Here are 7 crystals that contain bromine. The elastic constant C33, elastic constant C11 and Young's modulus in each row come from SevenNet-0+D3(BJ) calculations run in SevenNet 0.13.0.

```
crystal            C33 (GPa)  C11 (GPa)  Young's modulus (GPa)
NaBiAsBr (R3m)         41.13      48.16                  29.17
Sc2Br3F3 (R3)          22.50      68.32                  25.51
MgBr2 (CdI2 type)      16.94      56.41                  23.65
CdBr2 (R-3m)           21.33      44.31                  21.68
Sc2Br3Cl3 (R3)         17.08      34.17                  17.72
Sc2I3Br3 (R3)          15.89      30.92                  16.21
MgGeBr6 (R3)           16.45      32.90                  15.04
```

Crystals with a higher elastic constant C11 mostly have a higher Young's modulus too. NaBiAsBr and Sc2Br3F3 are one counterexample. The elastic constant C11 of Sc2Br3F3 (68.32 GPa) is higher than that of NaBiAsBr (48.16 GPa), but the Young's modulus of Sc2Br3F3 (25.51 GPa) is lower than that of NaBiAsBr (29.17 GPa).